### Computed formation energies of crystals that contain lead

For 13 crystals that contain lead, the formation energies were computed at the PBEsol level with VASP. The values are given in the table. The column for mean atomic mass followed from the composition alone and did not depend on the calculations.

```
crystal                    mean atomic mass (u)  formation energy (eV/atom)
Ge2SnPb2C (P3m1)                         115.06                       0.737
AlCo3Pb2 (I4/mmm)                        103.03                       0.280
Pb3SbP (Pmm2)                            154.87                       0.193
HgPbS2 (R-3m)                            117.98                      -0.288
CaPb2 (P6_3/mmc)                         151.49                      -0.340
SnPbSeS (C2)                             109.24                      -0.489
Au2Pb3O5F2 (I4/mmm)                       94.46                      -0.827
Na2ZnPbO4 (C222_1)                        47.82                      -1.313
Rb2Pb2IBr2Cl3 (Pmm2)                      97.84                      -1.363
CaPbO3 (cubic perovskite)                 59.05                      -1.540
NbGaPb2O6 (P4/mmm)                        67.30                      -1.952
ZrSnPb2O6 (Pmm2)                          72.03                      -2.027
Zr3HfPb4O12 (I4mm)                        73.65                      -2.585
```

The formation energy ranged from -2.585 eV/atom for Zr3HfPb4O12 to 0.737 eV/atom for Ge2SnPb2C. Across the table, the formation energy and the mean atomic mass mostly increased together.

One deviation concerned Na2ZnPbO4 and Zr3HfPb4O12. Although Na2ZnPbO4 had the higher formation energy, with -1.313 eV/atom against -2.585 eV/atom, its mean atomic mass (47.82 u) was lower than that of Zr3HfPb4O12 (73.65 u). Grouping the crystals showed a mean formation energy of -1.707 eV/atom for the 6 that contain oxygen, against -0.181 eV/atom for all others.